The table lists maximum atomic spin moment, formation energy and volume per atom for 13 crystals of space group Amm2 that contain platinum, calculated with PBE in VASP 6.6.1. Unlike the other columns, the mean atomic mass is taken from the formula. As is usual for PBE, volumes are slightly overestimated and densities slightly underestimated. These calculations do not show whether all of these crystals can be made. Some exist only on paper.

```
crystal	max. spin moment of an atom (μB)	mean atomic mass (u)	formation energy (eV/atom)	volume per atom (Å³)
Al5CoNi2PtRu	0.8	60.74	-0.724	12.9
FePtB2	1.4	68.14	-0.105	9.5
Zn4Cr4Ni3Pt	3.3	70.06	0.036	13.9
Al5CoNiPt2Ru	0.9	74.38	-0.792	13.4
Fe3NiPdPt	2.9	87.95	-0.103	13.1
Al5CoPt3Ru	0.5	88.02	-0.849	13.8
MnFeCoPt	3.5	91.20	-0.112	13.3
MnFeNi3PdPt2	3.6	97.93	-0.200	13.2
Mn2Fe3Ni3Pt4	3.3	102.82	-0.135	13.4
MnFeNi2PdPt3	3.7	114.98	-0.235	13.8
VInPt	1.9	120.28	-0.177	17.1
MnFeNiPdPt4	3.7	132.03	-0.259	14.4
MnFePdPt5	3.8	149.08	-0.268	15.0
```

Mean atomic mass and maximum atomic spin moment tend to rise together. VInPt is an exception: its mean atomic mass is higher than that of MnFeCoPt (120.28 u against 91.20 u), yet its maximum atomic spin moment is smaller (1.9 μB against 3.5 μB). The tendency fails for Al5CoPt3Ru and FePtB2 too: although the mean atomic mass of Al5CoPt3Ru (88.02 u) is higher than that of FePtB2 (68.14 u), its maximum atomic spin moment (0.5 μB) is smaller than that of FePtB2 (1.4 μB). The maximum atomic spin moment ranges from 0.5 μB for Al5CoPt3Ru to 3.8 μB for MnFePdPt5.